## Crystals that contain magnesium: mean nearest-neighbour distance and minimum direct gap

For 7 crystals that contain magnesium, mean nearest-neighbour distance and minimum direct gap were calculated with VASP 6.6.1 at the rVV10 level, and the results are collected below. As for the mean atomic mass, it is given by the formula rather than computed.

```json
[
  {"crystal": "MgCl2 (P4/mmm)", "mean atomic mass (u)": 31.7, "mean nearest-neighbour distance (Å)": 2.38, "minimum direct gap (eV)": 2.86},
  {"crystal": "MgTiO3 (I4/mcm)", "mean atomic mass (u)": 24.0, "mean nearest-neighbour distance (Å)": 2.01, "minimum direct gap (eV)": 2.16},
  {"crystal": "MgHfO3 (I4/mcm)", "mean atomic mass (u)": 50.2, "mean nearest-neighbour distance (Å)": 2.12, "minimum direct gap (eV)": 1.91},
  {"crystal": "MgZrO3 (I4/mcm)", "mean atomic mass (u)": 32.7, "mean nearest-neighbour distance (Å)": 2.13, "minimum direct gap (eV)": 1.84},
  {"crystal": "MgSn3O4 (P4mm)", "mean atomic mass (u)": 55.6, "mean nearest-neighbour distance (Å)": 2.17, "minimum direct gap (eV)": 1.80},
  {"crystal": "MgSnO3 (I4/mcm)", "mean atomic mass (u)": 38.2, "mean nearest-neighbour distance (Å)": 2.10, "minimum direct gap (eV)": 1.50},
  {"crystal": "MgZn3O4 (R-3m)", "mean atomic mass (u)": 35.6, "mean nearest-neighbour distance (Å)": 2.16, "minimum direct gap (eV)": 1.33}
]
```

The largest mean nearest-neighbour distance in the table belongs to MgCl2, at 2.38 Å, and the smallest to MgTiO3, at 2.01 Å. In this table, mean atomic mass and mean nearest-neighbour distance show no clear relation to each other.